Results: densities of crystals of two elements

In the table, 15 crystals of two elements are listed together with their densities, obtained from SevenNet-0 calculations performed in SevenNet 0.13.0. The column of mean atomic mass is given for reference and follows from the formula alone.

```
crystal    structure  mean atomic mass (u)  density (g/cm³)
Co3Pt     Cu3Au type                 92.97            12.66
Nb3Pt          Pm-3n                118.45            11.15
Ni3Cu         I4/mmm                 59.91             9.02
GdCu5         P6/mmm                 79.16             8.69
GdCd2    cubic Laves                127.36             8.53
Fe2Si          P-3m1                 46.59             7.19
RuS2            Pa-3                 55.06             6.06
AlCu             P-1                 45.26             5.37
AlSb       NiAs type                 74.37             5.16
SiGe7          P-43m                 67.06             4.81
Al3Cu2         P-3m1                 41.61             4.64
Ti2S       CdI2 type                 42.60             4.35
NaAs      P2_12_12_1                 48.96             3.22
SiC               Cm                 20.05             3.13
Si5C3            R3m                 22.06             2.99
```

A broad positive relation between density and mean atomic mass is observed: a higher density mostly goes with a higher mean atomic mass. A counterexample is Fe2Si, whose density (7.19 g/cm³) is higher than that of SiGe7 (4.81 g/cm³) but whose mean atomic mass (46.59 u) is lower than the value for SiGe7 (67.06 u). Although the atoms of SiGe7 are heavier, it is the less dense of the two, because they take up more room: 23.17 Å³ per atom against 10.76 Å³ for Fe2Si.